**Calculated effective electron mass, mean nearest-neighbour distance and minimum direct gap of crystals of space group Pm**

The table below lists the effective electron mass, mean nearest-neighbour distance and minimum direct gap of 6 crystals of space group Pm, calculated at the PBEsol level with Quantum ESPRESSO.

```json
[
  {"crystal": "MgCd3Te2Se2", "electron mass (mₑ)": 0.074, "mean nearest-neighbour distance (Å)": 2.66, "minimum direct gap (eV)": 0.4},
  {"crystal": "Al2Ga2SbAs3", "electron mass (mₑ)": 0.073, "mean nearest-neighbour distance (Å)": 2.48, "minimum direct gap (eV)": 0.6},
  {"crystal": "Al2GaInAs3P", "electron mass (mₑ)": 0.093, "mean nearest-neighbour distance (Å)": 2.44, "minimum direct gap (eV)": 1.0},
  {"crystal": "HfGe2N4", "electron mass (mₑ)": 0.297, "mean nearest-neighbour distance (Å)": 1.87, "minimum direct gap (eV)": 1.7},
  {"crystal": "SiGe5N8", "electron mass (mₑ)": 0.291, "mean nearest-neighbour distance (Å)": 1.81, "minimum direct gap (eV)": 2.5},
  {"crystal": "BaPbC2S2N2Cl2", "electron mass (mₑ)": 0.796, "mean nearest-neighbour distance (Å)": 1.96, "minimum direct gap (eV)": 2.9}
]
```

In general, a larger minimum direct gap goes along with a smaller mean nearest-neighbour distance in this set. Not all pairs follow the trend. For BaPbC2S2N2Cl2, the minimum direct gap is larger than for HfGe2N4 (2.9 eV against 1.7 eV), while the mean nearest-neighbour distance of BaPbC2S2N2Cl2 (1.96 Å) is larger than that of HfGe2N4 (1.87 Å).